## Crystals that contain iron: net spin moment per atom and band gap on the k-point mesh

The net spin moment per atom and band gap on the k-point mesh below are computed values. We got them with r2SCAN in VASP, for 10 crystals that contain iron. Before these runs, the structures had already been relaxed, using PBE+U. A gap below 0.1 eV counts as zero. The mean atomic mass is just the formula, worked out. No calculation needed.

| crystal | net moment per atom (μB) | gap on the k-point mesh (eV) | mean atomic mass (u) |
|---|---|---|---|
| Li5Fe7O12 (C2) | 0.542 | 0.0 | 25.73 |
| ZnFeSi2O6 (C2/c) | 0.400 | 1.0 | 27.34 |
| K3Fe2CoF9 (P4/mmm) | 0.350 | 0.0 | 30.59 |
| Cs4SrFe3F12 (R-3m) | 0.200 | 0.6 | 50.74 |
| YV3Fe4O12 (C2/m) | 0.100 | 0.0 | 32.86 |
| RbIn2FeF10 (Pmma) | 0.000 | 2.6 | 40.07 |
| FeReO5 (P4/n) | 0.000 | 0.8 | 46.01 |
| Zn3FeBiO6 (Cm) | 0.000 | 0.7 | 50.63 |
| NaFeW2O8 (P2/c) | 0.000 | 1.9 | 47.88 |
| SrFe4O7 (C2/c) | 0.000 | 2.2 | 35.25 |

Put the mean atomic mass next to the net spin moment per atom. Mostly, when one goes up, the other goes down. The trend isn't perfect. Compare Cs4SrFe3F12 with RbIn2FeF10. Mean atomic mass: 50.74 u and 40.07 u. Net spin moment per atom: 0.200 μB and 0.000 μB. So Cs4SrFe3F12 has the higher mean atomic mass, but its net spin moment per atom is larger.